This table covers 14 crystals of three elements. Their density of states near the Fermi level, density and mean nearest-neighbour distance were calculated with PBEsol using Quantum ESPRESSO. Only the formula is needed for the mean atomic mass, which is therefore not a result of the calculations.

| crystal | DOS within 0.2 eV of the Fermi level (states/eV per atom) | density (g/cm³) | mean nearest-neighbour distance (Å) | mean atomic mass (u) |
|---|---|---|---|---|
| Al4PN3 (Amm2) | 0.1 | 3.0 | 1.964 | 23 |
| VGeO4 (Cmmm) | 0.5 | 5.4 | 1.895 | 31 |
| TiVC (R3m) | 0.8 | 5.2 | 2.030 | 37 |
| NiIrSi2 (Pmn2_1) | 0.2 | 9.7 | 2.345 | 77 |
| BSbN2 (P-4m2) | 0.6 | 6.4 | 1.785 | 40 |
| Ti2AlSn (P6_3/mmc) | 0.9 | 5.6 | 2.853 | 60 |
| AgPd2Sn (F-43m) | 0.4 | 11.1 | 2.772 | 110 |
| CoRuSi4 (R-3m) | 0.3 | 5.5 | 2.301 | 45 |
| LiCo2Ge (Heusler) | 0.6 | 7.8 | 2.390 | 49 |
| InAuPd6 (P4/mmm) | 0.9 | 12.8 | 2.783 | 119 |
| HfTi5Ge4 (P4/m) | 0.8 | 7.3 | 2.590 | 71 |
| TlNi2S2 (I4/mmm) | 0.9 | 7.4 | 2.426 | 77 |
| TiMo4N5 (R-3m) | 0.6 | 8.6 | 2.120 | 50 |
| Ti3GaO6 (R3) | 0.6 | 5.1 | 1.959 | 31 |

Of the crystals listed, InAuPd6 has the highest density, 12.8 g/cm³, and Al4PN3 the lowest, 3.0 g/cm³. Crystals with a higher density tend to have a higher mean atomic mass as well. LiCo2Ge runs against this tendency: its density of 7.8 g/cm³ is higher than that of Ti2AlSn (5.6 g/cm³), yet its mean atomic mass, 49 u, is lower than the 60 u of Ti2AlSn. The lower density of Ti2AlSn compared with LiCo2Ge, despite its heavier atoms, comes from the volume per atom, which is 18.0 Å³ for Ti2AlSn and 10.5 Å³ for LiCo2Ge. Since density is the mean atomic mass divided by this volume, the volume difference decides the result. Also at odds with the tendency is TiMo4N5 relative to HfTi5Ge4. Its density (8.6 g/cm³) is higher than that of HfTi5Ge4 (7.3 g/cm³), and still its mean atomic mass (50 u) is lower than the value for HfTi5Ge4 (71 u). Volumes per atom of 16.1 Å³ for HfTi5Ge4 and 9.7 Å³ for TiMo4N5 explain the order. The atoms of HfTi5Ge4 are heavier, yet they take up more room by a greater factor, so HfTi5Ge4 is the less dense crystal.